The change in volume per atom and distance to the site's neighbours of cadmium-doped crystals

What follows is a table of 6 cadmium-doped crystals with their change in volume per atom and distance to the site's neighbours, each value calculated with PBE in SIESTA.

| crystal | crystal structure | defect | change in volume (%) | mean distance to neighbours (Å) |
|---|---|---|---|---|
| LiZnN | half-Heusler | Cd-doped, cell of 48 atoms | 4.283 | 2.3124 |
| LiZn3SbO6 | R-3c | Cd-doped, cell of 44 atoms | 2.800 | 2.3605 |
| KAg2SbS4 | I-42m | Cd-doped, cell of 32 atoms | 1.172 | 2.6222 |
| InH2F | P4/mmm | Cd-doped, cell of 32 atoms | -0.718 | 1.9165 |
| Au5Sn | R32 | Cd-doped, cell of 24 atoms | -0.737 | 2.9556 |
| Li | R-3m | Cd-doped, cell of 48 atoms | -0.928 | 2.9719 |

The change in volume per atom and the distance to the site's neighbours broadly run against each other here, so that a larger change in volume per atom usually comes with a smaller distance to the site's neighbours. Not every pair fits, though. Cd-doped LiZn3SbO6 has a change in volume per atom of 2.800 % and Cd-doped InH2F one of -0.718 %, so Cd-doped LiZn3SbO6 is the one with the larger change in volume per atom, and still its distance to the site's neighbours of 2.3605 Å is larger than the 1.9165 Å of Cd-doped InH2F. Of all the crystals in the table, Cd-doped Li has the largest distance to the site's neighbours, at 2.9719 Å, while Cd-doped InH2F has the smallest, at 1.9165 Å.